For 17 films that contain lithium, the surface energy and band gap come from calculations with PBEsol in Quantum ESPRESSO. The table collects them.

| crystal | crystal structure | film | surface energy (J/m²) | band gap (eV) |
|---|---|---|---|---|
| Li3Cd(110) | Fm-3m | 9.3 Å | 0.660 | 0.00 |
| Li5Mg(11-20) | P-6m2 | 6.1 Å | 0.571 | 0.00 |
| LiCoO2(11-20) | R-3m | 8.4 Å | 2.375 | 0.00 |
| LiIr3(100) | Imm2 | 4.0 Å | 2.890 | 0.00 |
| LiOsO3(11-20) | R3c | 5.0 Å | 1.390 | 0.00 |
| LiZr(100) | P4/nmm | 9.0 Å | 1.221 | 0.00 |
| LiAg3(100) | I4/mmm | 4.0 Å | 1.001 | 0.00 |
| LiLaSb2(100) | P4/nmm | 8.7 Å | 1.070 | 0.00 |
| Li3Al2(0001) | R-3m | 14.0 Å | 2.020 | 0.00 |
| Li6SbAs(10-10) | R-3m | 3.9 Å | 0.687 | 0.25 |
| LiVF4(110) | I4_1/a | 6.9 Å | 0.393 | 0.73 |
| Li3N(11-20) | P6/mmm | 12.6 Å | 0.899 | 0.74 |
| LiScS2(11-20) | P-6m2 | 13.0 Å | 0.427 | 1.36 |
| Li2GeO3(100) | Cmc2_1 | 9.6 Å | 0.593 | 3.76 |
| Li2TiF6(001) | P4_2/mnm | 4.5 Å | 0.281 | 4.81 |
| LiF(110) | rock salt | 21.3 Å | 0.834 | 6.17 |
| Li2ZrF6(10-10) | P-31m | 8.6 Å | 0.278 | 6.85 |

The surface energy ranges from 0.278 J/m² for Li2ZrF6(10-10) to 2.890 J/m² for LiIr3(100). As a tendency, the surface energy is lower in crystals whose band gap is larger. An exception to the trend: Li3N(11-20) has a larger band gap than Li5Mg(11-20) (0.74 eV against 0.00 eV), but a higher surface energy (0.899 J/m² against 0.571 J/m²). LiF(110) and LiVF4(110) also break the trend. LiF(110) has the larger band gap (6.17 eV against 0.73 eV), but its surface energy is higher (0.834 J/m² against 0.393 J/m²).